**Results for crystals of three elements: Debye temperature, elastic constant C11 and elastic constant C13**

The table below lists the Debye temperature, elastic constant C11 and elastic constant C13 of 11 crystals of three elements. All values were calculated with PET-OMat-S in UPET.

| crystal | elastic Debye temperature (K) | C11 (GPa) | C13 (GPa) |
|---|---|---|---|
| AgPdSn (I4/mmm) | 213.4 | 119.8 | 73.0 |
| InCu2Sb (P-6m2) | 244.7 | 116.4 | 61.7 |
| Al4CdPt (R-3m) | 261.4 | 126.2 | 64.8 |
| NiWF6 (R-3) | 267.8 | 44.1 | 23.6 |
| ErSbO4 (I-4m2) | 374.8 | 274.5 | 98.5 |
| CoNiCu (P3m1) | 431.9 | 311.7 | 98.8 |
| Al2CuRu3 (P-3m1) | 448.3 | 356.1 | 109.2 |
| Sc2Fe17C3 (R-3m) | 455.8 | 224.9 | 67.6 |
| Al3AsP2 (I-4m2) | 471.8 | 144.7 | 56.8 |
| HfVN2 (P-3m1) | 549.6 | 378.0 | 197.9 |
| VSi3C4 (P3m1) | 862.9 | 403.6 | 84.7 |

The table shows a tendency for the Debye temperature to increase along with the elastic constant C11, such that crystals with a higher elastic constant C11 mostly have a higher Debye temperature. CoNiCu and Al3AsP2 do not follow the tendency. The elastic constant C11 is 311.7 GPa for CoNiCu and 144.7 GPa for Al3AsP2, so higher for CoNiCu, while the Debye temperature of CoNiCu (431.9 K) is lower than that of Al3AsP2 (471.8 K). Another exception concerns AgPdSn, whose elastic constant C11 of 119.8 GPa is higher than the 44.1 GPa of NiWF6, while its Debye temperature of 213.4 K is nonetheless lower than the 267.8 K of NiWF6.